**Computed c-axis product of resistivity and mean free path and elastic constant C13 for crystals that contain niobium**

For 10 crystals that contain niobium, the c-axis product of resistivity and mean free path and elastic constant C13 were calculated with PBEsol using the unnamed code. The results are tabulated below.

| crystal | structure | c-axis product of resistivity and mean free path (×10⁻¹⁶ Ω m²) | C13 (GPa) |
|---|---|---|---|
| NbTe2 | CdI2 type | 26.123 | 19.9 |
| ZrNbSi2 | R-3m | 20.461 | 121.7 |
| HfTaNbN3 | I4mm | 12.630 | 123.1 |
| Nb3Cu2 | I4/mmm | 13.950 | 124.8 |
| NbAlCoRh | P4mm | 9.135 | 168.2 |
| NbAlRh2 | P4/mmm | 8.311 | 171.7 |
| TiTaNbRu3 | P4mm | 7.772 | 187.7 |
| TaNbMoC2 | R3m | 7.375 | 205.8 |
| NbVN2 | P3m1 | 15.949 | 208.8 |
| ZrNb2CN2 | P3m1 | 7.594 | 220.6 |

In most cases, a crystal with a higher elastic constant C13 showed a smaller c-axis product of resistivity and mean free path. Against this tendency, the c-axis product of resistivity and mean free path of NbVN2 (15.949 ×10⁻¹⁶ Ω m²) was larger than that of NbAlCoRh (9.135 ×10⁻¹⁶ Ω m²), even though NbVN2 had the higher elastic constant C13 (208.8 GPa against 168.2 GPa). ZrNbSi2 and HfTaNbN3 had nearly the same elastic constant C13 (121.7 GPa and 123.1 GPa) but clearly different values of c-axis product of resistivity and mean free path (20.461 ×10⁻¹⁶ Ω m² and 12.630 ×10⁻¹⁶ Ω m²). The c-axis product of resistivity and mean free path was largest for NbTe2 (26.123 ×10⁻¹⁶ Ω m²) and smallest for TaNbMoC2 (7.375 ×10⁻¹⁶ Ω m²).